Below are minimum direct gaps of 10 crystals that contain tellurium, calculated with LDA using FLEUR. The crystal structures used here were relaxed with rev-vdW-DF2 first. Mean atomic mass comes straight from the formula, not from the calculations.

```
crystal,structure,minimum direct gap (eV),mean atomic mass (u)
PbBi2Te4,R-3m,0.399,162.2
PbBi4Te7,P-3m1,0.303,161.4
GeSnBi4Te8,C2/m,0.357,146.3
Pb2SbAsTe5,P3m1,0.224,138.8
W2Te3Se,P-6m2,0.597,138.2
SnPbTeSe,Pmn2_1,0.561,133.1
ZnPbTe2,P3m1,1.264,131.9
W3MoTe3Se5,P3m1,0.648,118.8
WMo3Te5Se3,P3m1,0.853,112.2
Ge3TeSeS,P3m1,0.509,76.1
```

At 1.264 eV, the minimum direct gap of ZnPbTe2 is the largest here. The minimum direct gap of Pb2SbAsTe5, 0.224 eV, is the smallest. The minimum direct gap and the mean atomic mass tend to move in opposite directions: larger minimum direct gap, lower mean atomic mass. An exception: PbBi2Te4 has a larger minimum direct gap than Pb2SbAsTe5 (0.399 eV, 0.224 eV), and still its mean atomic mass is higher (162.2 u, 138.8 u). Another exception is ZnPbTe2 against Ge3TeSeS. The minimum direct gap of ZnPbTe2 is larger, 1.264 eV against 0.509 eV, but its mean atomic mass of 131.9 u is higher than the 76.1 u of Ge3TeSeS. Mean minimum direct gap: 0.353 eV for the 3 crystals that contain bismuth, 0.665 eV for the others.